**Calculated elastic constant C12, density and elastic constant C44 of crystals that contain cobalt**

Calculated with SevenNet-0 in SevenNet, the elastic constant C12, density and elastic constant C44 of 14 crystals that contain cobalt are collected in the table below.

```
crystal	structure	C12 (GPa)	density (g/cm³)	C44 (GPa)
Fe2CoPt	I4/mmm	170.32	12.172	65.5
FeCo2Pb	Heusler	155.18	11.272	37.1
TaNbCo2	P4/mmm	158.67	11.025	15.4
HfCoPtSi2	I-4m2	198.10	10.981	37.6
InCo4Bi	P-6m2	204.64	10.573	9.8
CoPdGe	P4/nmm	144.59	9.615	24.6
MnCo3	Cu3Au type	87.54	9.148	82.9
CoCu6Ag	P4/mmm	112.72	9.063	52.1
MnFe2Co	P3m1	143.53	8.724	76.0
GaCo3Cu4	P3m1	133.56	8.618	27.3
CoGe2	fluorite	113.16	7.424	22.4
LiGa2Co	Heusler	101.94	6.693	39.4
MgMn2Co	F-43m	44.75	5.931	13.6
TiAl2Co	I4/mmm	91.99	4.779	19.7
```

The elastic constant C12 and the density tend to rise together: crystals with a higher elastic constant C12 mostly show a higher density. The tendency does not hold for CoGe2 and MnCo3. Of the two, CoGe2 has the higher elastic constant C12 (113.16 GPa against 87.54 GPa), while its density is lower: 7.424 g/cm³ against 9.148 g/cm³. On average, the density is 10.723 g/cm³ for the 3 crystals that contain iron and 8.532 g/cm³ for the rest. The density ranges from 4.779 g/cm³ for TiAl2Co to 12.172 g/cm³ for Fe2CoPt.